# Table of density of states near the Fermi level and substitution energy for point defects in crystals that contain sulfur

VASP was used to calculate density of states near the Fermi level and substitution energy at the LDA level for 6 point defects in crystals that contain sulfur, and the table reports the values obtained.

```
crystal,crystal structure,defect,DOS within 0.4 eV of the Fermi level (states/eV per atom),substitution energy (eV)
ZrS,P4/nmm,"Te-doped, cell of 32 atoms",0.572,2.45
CuS2,Pa-3,"Se-doped, cell of 24 atoms",0.483,0.41
CdCoSb2S2,Pm,"P-doped, cell of 24 atoms",0.406,0.97
Ti2SeS,Pmm2,"Br-doped, +1.2% biaxial strain in the (010) plane, cell of 32 atoms",0.369,1.91
CuC2S2N2,–,"Fe-doped, sheet, cell of 35 atoms",0.339,-1.61
Hg2TeS,R3m,"Li-doped, cell of 28 atoms",0.148,-1.60
```

On the whole, substitution energy follows density of states near the Fermi level. Entries with a higher density of states near the Fermi level mostly show a higher substitution energy. Se-doped CuS2 and Br-doped Ti2SeS deviate from this tendency. Se-doped CuS2 has the higher density of states near the Fermi level of the two (0.483 states/eV per atom against 0.369 states/eV per atom), yet its substitution energy is lower than that of Br-doped Ti2SeS (0.41 eV against 1.91 eV). Of all entries, Te-doped ZrS has the highest density of states near the Fermi level, 0.572 states/eV per atom, and Li-doped Hg2TeS the lowest, 0.148 states/eV per atom.

Conditions: neutral defects. Reference for exchanged atoms: the pure elements.